The table lists the band gaps of 15 crystals that contain boron, calculated with PBE in GPAW 26.7.0. The crystal structures were relaxed with r2SCAN beforehand. The mean atomic mass is not a calculated result but follows from the formula. The band gaps from PBE are usually smaller than those found by measurement. The calculations do not establish that each of these crystals can be made, and some exist only on paper.

```
crystal,structure,mean atomic mass (u),band gap (eV)
BPO4,I-4,17.6,7.640
BN,zinc blende,12.4,4.512
BAsO4,P3_121,25.0,4.393
Al5BN6,P3m1,19.1,4.224
K3Ta3B2O12,P-62m,43.7,2.760
BCl3,P6_3/m,29.3,1.290
B3Sb2As,I-4m2,58.5,0.715
ScGaBN3,P-3m1,27.9,0.714
B2PN,P3m1,16.7,0.610
InB2PN2,P3m1,32.6,0.384
SrTi2B2O7,R32,26.4,0.267
Ta5B6,Cmmm,88.1,0.000
InBSb2,P-4m2,92.3,0.000
NiB,Pnma,34.8,0.000
InBSb2,R3m,92.3,0.000
```

A higher mean atomic mass mostly goes with a smaller band gap. K3Ta3B2O12 runs against this: its mean atomic mass is higher than that of SrTi2B2O7 (43.7 u against 26.4 u), yet its band gap is larger (2.760 eV against 0.267 eV). A mean band gap of 3.765 eV holds for the 4 crystals that contain oxygen, and one of 1.132 eV for the others.